**Volume per atom and band gap on the k-point mesh of crystals that contain strontium**

We calculated the volume per atom and band gap on the k-point mesh of 10 crystals that contain strontium. The method was PBE+U. The calculations ran in VASP 6.6.1. A gap below 0.1 eV counts as zero. Unlike the other values, the mean atomic mass is fixed by the formula.

\begin{tabular}{lrrr}
\hline
crystal & mean atomic mass (u) & volume per atom (Å³) & gap on the k-point mesh (eV) \\
\hline
Sr2LiFe3O6 (Fmmm) & 37.14 & 13.90 & 0.0 \\
Sr5Cr5O14 (P-3m1) & 38.42 & 13.58 & 0.0 \\
SrCo2Ge2O7 (Pmn2\_1) & 38.56 & 14.66 & 2.1 \\
Sr2FeGe2O7 (P-42\_1m) & 40.69 & 15.69 & 1.8 \\
Sr2MnGaO5 (Ima2) & 42.21 & 13.94 & 0.0 \\
Sr3CaCo2O6 (Cm) & 43.07 & 14.59 & 1.9 \\
SrPrMn2O6 (Pmn2\_1) & 43.44 & 11.93 & 0.0 \\
Sr2LuNi3O7 (Pmm2) & 49.10 & 12.77 & 0.0 \\
Sr2MnIrO6 (P2\_1/c) & 51.84 & 13.07 & 0.2 \\
SrNi2Bi2O8 (R-3) & 57.77 & 14.44 & 0.3 \\
\hline
\end{tabular}

Crystals with a larger volume per atom mostly have a larger band gap on the k-point mesh as well. Compare Sr2MnGaO5 with Sr2MnIrO6. Sr2MnGaO5 has a volume per atom of 13.94 Å³, Sr2MnIrO6 one of 13.07 Å³. Still, Sr2MnGaO5 has a smaller band gap on the k-point mesh, with 0.0 eV against 0.2 eV. Group the crystals by whether they contain manganese. There are 3 that do, with a mean band gap on the k-point mesh of 0.1 eV. The others have a mean band gap on the k-point mesh of 0.9 eV.